Minimum direct gap and effective electron mass of crystals of four elements, a worked exercise

The table below lists the minimum direct gap and effective electron mass of 11 crystals of four elements, all calculated with HSE06 in the unnamed code. The crystal structures had been relaxed beforehand with r2SCAN.

```json
[
  {"crystal": "GaIn4Sb2P3", "structure": "Imm2", "minimum direct gap (eV)": 0.42, "electron mass (mₑ)": 0.046},
  {"crystal": "AlGa2In2Sb5", "structure": "I-4m2", "minimum direct gap (eV)": 0.72, "electron mass (mₑ)": 0.042},
  {"crystal": "GaIn5SbP5", "structure": "Pmm2", "minimum direct gap (eV)": 0.75, "electron mass (mₑ)": 0.071},
  {"crystal": "ZnAg2GeTe4", "structure": "I-4", "minimum direct gap (eV)": 0.87, "electron mass (mₑ)": 0.093},
  {"crystal": "CuSiAsS", "structure": "R3m", "minimum direct gap (eV)": 1.31, "electron mass (mₑ)": 0.257},
  {"crystal": "Al4CdAs4Te", "structure": "R3m", "minimum direct gap (eV)": 1.56, "electron mass (mₑ)": 0.334},
  {"crystal": "ScPSe2S2", "structure": "C2", "minimum direct gap (eV)": 1.91, "electron mass (mₑ)": 0.937},
  {"crystal": "Al4CdAs4Se", "structure": "R3m", "minimum direct gap (eV)": 2.38, "electron mass (mₑ)": 0.333},
  {"crystal": "Al4CdAs4S", "structure": "R3m", "minimum direct gap (eV)": 2.39, "electron mass (mₑ)": 0.335},
  {"crystal": "AlPSe2S2", "structure": "C2", "minimum direct gap (eV)": 2.78, "electron mass (mₑ)": 0.700},
  {"crystal": "NaGaSnS4", "structure": "I-4", "minimum direct gap (eV)": 3.48, "electron mass (mₑ)": 0.385}
]
```

Crystals with a larger effective electron mass tend, on the whole, to have a larger minimum direct gap as well. Compare ScPSe2S2 with Al4CdAs4S. The effective electron mass of ScPSe2S2 is larger (0.937 mₑ against 0.335 mₑ), while its minimum direct gap is smaller (1.91 eV against 2.39 eV).

Going down the group, the effective electron mass does not change monotonically: Al4CdAs4S 0.335 mₑ, Al4CdAs4Se 0.333 mₑ, Al4CdAs4Te 0.334 mₑ. Of the crystals listed, 3 contain selenium. Their mean effective electron mass is 0.657 mₑ, against 0.195 mₑ for the others. Looking down the effective electron mass column, the values run from 0.042 mₑ for AlGa2In2Sb5 up to 0.937 mₑ for ScPSe2S2.

It should be borne in mind that such calculations cannot tell us whether every one of these crystals can be made. Some exist only on paper.